Calculations with PBEsol+SOC in the unnamed plane-wave code supplied the density and volume per atom shown for the 21 crystals of three elements in this table. The mean atomic mass in the table is not a calculated result but follows directly from the chemical formula.

```
crystal                density (g/cm³)  volume per atom (Å³)  mean atomic mass (u)
MgHgBi (half-Heusler)            8.619                27.864                 144.6
CuSbTe2 (R-3m)                   7.439                24.584                 110.1
MgCuBi (half-Heusler)            7.714                21.299                  98.9
Hf3CN2 (P-3m1)                  13.633                11.683                  95.9
KMgBi (P4/nmm)                   4.546                33.161                  90.8
MgHfSe3 (R-3)                    6.243                23.392                  87.9
MgNi2Te3 (P6_322)                7.205                20.146                  87.4
GaInAs2 (P3m1)                   5.469                25.384                  83.6
Ni2SbAs (P-6m2)                  8.470                15.393                  78.5
MgSnSe3 (R-3)                    5.189                24.317                  76.0
LaClO (P4/nmm)                   5.570                18.916                  63.5
CuSbS2 (R-3m)                    5.716                18.115                  62.4
MgTiSe3 (R-3)                    4.741                21.650                  61.8
AgGaS2 (I-42d)                   4.791                20.943                  60.4
LaOF (P4/nmm)                    6.191                15.549                  58.0
ZnCdO2 (P-4m2)                   6.332                13.754                  52.4
Zr3CN2 (P-3m1)                   7.161                12.124                  52.3
HfSiO4 (I4_1/amd)                6.958                10.762                  45.1
AgH2N (I-4)                      4.669                11.016                  31.0
Ti3CN2 (P-3m1)                   5.355                 9.490                  30.6
LiH2N (I-4)                      1.238                 7.702                   5.7
```

No crystal here exceeds KMgBi in volume per atom, and none falls below LiH2N, whose value of 7.702 Å³ compares with 33.161 Å³ for KMgBi. Crystals with a higher mean atomic mass tend to have a larger volume per atom as well, though the trend is not strict. Among the crystals that break the pattern are Hf3CN2 and MgTiSe3, where a higher mean atomic mass for Hf3CN2 (95.9 u against 61.8 u) goes with a smaller volume per atom (11.683 Å³ against 21.650 Å³).